This table holds calculated bulk modulus and maximum zone-centre phonon frequency without LO shift for 12 crystals of space group P3m1. I ran the calculations in VASP 6.6.1 at the PBE level.

| crystal | bulk modulus (GPa) | max. phonon at Γ, no LO shift (cm⁻¹) |
|---|---|---|
| MgSnP2 | 52.0 | 373.9 |
| MgSnN2 | 113.8 | 639.0 |
| InBSbAs | 61.8 | 563.1 |
| Cd2HgTe2Se | 37.4 | 155.5 |
| YAlO3 | 75.0 | 754.6 |
| Si6GeSn5 | 57.4 | 442.6 |
| Be3HgSeS3 | 72.4 | 602.3 |
| AlInB2N4 | 207.3 | 1125.7 |
| Cd2AsBr | 18.9 | 196.2 |
| Pb3TeSeS | 45.4 | 181.3 |
| MnHgS2 | 54.6 | 282.1 |
| MgSnAs2 | 43.2 | 308.8 |

Where the bulk modulus is higher, the maximum zone-centre phonon frequency without LO shift tends to be higher too. The tendency does not hold for MgSnN2 and YAlO3. The bulk modulus of MgSnN2 is higher (113.8 GPa against 75.0 GPa), but its maximum zone-centre phonon frequency without LO shift (639.0 cm⁻¹) is lower than that of YAlO3 (754.6 cm⁻¹).